**Point defects in crystals that contain hafnium: change in volume per atom, maximum gap near the Fermi level and substitution energy**

The table lists the change in volume per atom, maximum gap near the Fermi level and substitution energy of 6 point defects in crystals that contain hafnium, all calculated with HSE06 in the unnamed plane-wave code.

| crystal | crystal structure | defect | change in volume (%) | max. gap near the Fermi level (eV) | substitution energy (eV) |
|---|---|---|---|---|---|
| HfO2 | P4_2/nmc | Te-doped, cell of 48 atoms | 0.7 | 4.6 | 9.406 |
| BaHfN2 | P4/nmm | Ti-doped, cell of 32 atoms | -1.4 | 2.2 | 0.195 |
| La2MgHfO6 | P2_1/c | N-doped, cell of 40 atoms | 0.5 | 3.1 | 5.621 |
| HfPbO3 | R3c | Al-doped, cell of 30 atoms | -5.6 | 2.3 | -0.496 |
| Hf3N4 | I-43d | Pd-doped, cell of 28 atoms | 0.5 | 0.5 | 8.855 |
| HfNb3O6 | R-3 | La-doped, cell of 40 atoms | 3.0 | 1.2 | 1.882 |

The maximum gap near the Fermi level and the substitution energy show no evident connection here. Te-doped HfO2 shows the largest maximum gap near the Fermi level in the table (4.6 eV), Pd-doped Hf3N4 the smallest (0.5 eV). The defects considered carry no charge. Their energies are stated for atoms exchanged with the pure elements.